**Ionisation energy, mean nearest-neighbour distance, electron affinity and minimum direct gap across films that contain cadmium**

This table gives calculated ionisation energy, mean nearest-neighbour distance, electron affinity and minimum direct gap for 11 films that contain cadmium. The calculations used PBEsol and were run in the unnamed plane-wave code.

```json
[
  {"crystal": "ZnCd2Hg3Te3S3(010)", "crystal structure": "Cm", "film": "6.5 Å", "ionisation energy (eV)": 5.3, "mean nearest-neighbour distance (Å)": 2.50, "electron affinity (eV)": 4.358, "minimum direct gap (eV)": 0.983},
  {"crystal": "Cd6TeS5(100)", "crystal structure": "C2", "film": "18.9 Å", "ionisation energy (eV)": 5.7, "mean nearest-neighbour distance (Å)": 2.52, "electron affinity (eV)": 4.587, "minimum direct gap (eV)": 1.103},
  {"crystal": "Cd4PbS5(010)", "crystal structure": "C2/m", "film": "7.8 Å", "ionisation energy (eV)": 5.0, "mean nearest-neighbour distance (Å)": 2.55, "electron affinity (eV)": 4.213, "minimum direct gap (eV)": 1.119},
  {"crystal": "CdSnO3(11-20)", "crystal structure": "R-3", "film": "8.2 Å", "ionisation energy (eV)": 6.9, "mean nearest-neighbour distance (Å)": 2.06, "electron affinity (eV)": 5.649, "minimum direct gap (eV)": 1.240},
  {"crystal": "ZnCd2Te3(100)", "crystal structure": "Imm2", "film": "8.9 Å", "ionisation energy (eV)": 5.3, "mean nearest-neighbour distance (Å)": 2.66, "electron affinity (eV)": 3.712, "minimum direct gap (eV)": 1.541},
  {"crystal": "Zn4CdTeSe4(100)", "crystal structure": "Imm2", "film": "8.2 Å", "ionisation energy (eV)": 5.4, "mean nearest-neighbour distance (Å)": 2.44, "electron affinity (eV)": 3.872, "minimum direct gap (eV)": 1.547},
  {"crystal": "ZnCdSe2(11-20)", "crystal structure": "P3m1", "film": "10.3 Å", "ionisation energy (eV)": 5.7, "mean nearest-neighbour distance (Å)": 2.46, "electron affinity (eV)": 4.157, "minimum direct gap (eV)": 1.562},
  {"crystal": "Cd5Te3Se2(100)", "crystal structure": "I-4m2", "film": "4.5 Å", "ionisation energy (eV)": 5.4, "mean nearest-neighbour distance (Å)": 2.64, "electron affinity (eV)": 3.662, "minimum direct gap (eV)": 1.746},
  {"crystal": "Mg2CdHgTe4(11-20)", "crystal structure": "P3m1", "film": "6.9 Å", "ionisation energy (eV)": 5.5, "mean nearest-neighbour distance (Å)": 2.75, "electron affinity (eV)": 3.634, "minimum direct gap (eV)": 1.855},
  {"crystal": "Be3CdSeS3(11-20)", "crystal structure": "R3m", "film": "7.2 Å", "ionisation energy (eV)": 5.7, "mean nearest-neighbour distance (Å)": 2.13, "electron affinity (eV)": 3.432, "minimum direct gap (eV)": 2.307},
  {"crystal": "Mg2CdSeS2(010)", "crystal structure": "Cmc2_1", "film": "10.7 Å", "ionisation energy (eV)": 6.2, "mean nearest-neighbour distance (Å)": 2.43, "electron affinity (eV)": 3.852, "minimum direct gap (eV)": 2.346}
]
```

The range of minimum direct gap runs from 0.983 eV for ZnCd2Hg3Te3S3(010) up to 2.346 eV for Mg2CdSeS2(010). Where the electron affinity is larger, the minimum direct gap is usually smaller. Compare CdSnO3(11-20) and ZnCd2Hg3Te3S3(010). The electron affinity is 5.649 eV for CdSnO3(11-20) and 4.358 eV for ZnCd2Hg3Te3S3(010), so CdSnO3(11-20) has the larger electron affinity. Still, its minimum direct gap of 1.240 eV is larger than the 0.983 eV of ZnCd2Hg3Te3S3(010). Zn4CdTeSe4(100) and Mg2CdSeS2(010) are almost level in electron affinity, at 3.872 eV and 3.852 eV. In minimum direct gap they are well apart, at 1.547 eV and 2.346 eV.